Computed density, formation energy and volume per atom for a set of crystals that contain oxygen

The table lists the density, formation energy and volume per atom of 15 crystals that contain oxygen, calculated with PBEsol in VASP.

| crystal | density (g/cm³) | formation energy (eV/atom) | volume per atom (Å³) |
|---|---|---|---|
| MgZrAl2O6 (Pmma) | 4.651 | -3.102 | 9.48 |
| HfSi2SnO8 (Pm) | 6.650 | -2.617 | 10.02 |
| GaCuW2O8 (C2/c) | 8.142 | -1.913 | 10.69 |
| MoSO6 (P4/mbm) | 4.346 | -1.055 | 10.70 |
| La2VCrO6 (R-3) | 6.807 | -2.935 | 11.63 |
| ZnCdW2O6 (R3) | 9.114 | -1.543 | 11.69 |
| Ta2InCuO6 (R32) | 8.802 | -2.054 | 12.00 |
| LiHf2InO6 (R3) | 7.923 | -2.876 | 12.05 |
| MgCd5O6 (C2) | 6.106 | -1.289 | 15.46 |
| Ba3HfSnO7 (I4mm) | 7.313 | -2.879 | 15.54 |
| Ti2S3O (Amm2) | 3.557 | -1.680 | 16.18 |
| Th4SeS3O4 (I4mm) | 9.146 | -3.101 | 17.66 |
| Ba2Na3LaO6 (P4/mmm) | 4.495 | -1.854 | 17.81 |
| La2SeSO (Pmn2_1) | 5.767 | -2.671 | 23.31 |
| KBi4IO6 (P6/mmm) | 6.013 | -1.165 | 25.27 |

Knowing the formation energy of a crystal in this table says little about its volume per atom.